### Films with (11-20) faces: density of states near the Fermi level and net spin moment per atom

For 9 films with (11-20) faces, we calculated the density of states near the Fermi level and net spin moment per atom with LDA, using GPAW. The results are collected in the table below. The geometries used here come from an earlier relaxation with PBEsol.

| crystal | crystal structure | film | DOS within 0.2 eV of the Fermi level (states/eV per atom) | net moment per atom (μB) |
|---|---|---|---|---|
| Cr3W2B10(11-20) | – | 7 Å, W at the surface | 0.68 | 0.02 |
| Cr3Mo2B10(11-20) | – | 7 Å, Mo at the surface | 0.70 | 0.00 |
| CrB2(11-20) | – | 7 Å, Cr at the surface | 0.69 | 0.07 |
| FeCo2(11-20) | P-6m2 | 6.1 Å | 1.11 | 1.98 |
| Co2PBr(11-20) | P-6m2 | 4.8 Å | 0.80 | 0.31 |
| MnTe(11-20) | wurtzite | 8.9 Å | 0.58 | 2.47 |
| V2Cr3B10(11-20) | – | 7 Å, V at the surface | 0.72 | 0.00 |
| CoRh(11-20) | WC type | 7.9 Å | 1.79 | 1.15 |
| SrMn2P2(11-20) | P-3m1 | 7.5 Å | 0.66 | 0.80 |

We see no clear connection between the net spin moment per atom and the density of states near the Fermi level among these crystals. For the 4 entries that contain boron, the net spin moment per atom averages 0.02 μB. The remaining entries average 1.34 μB.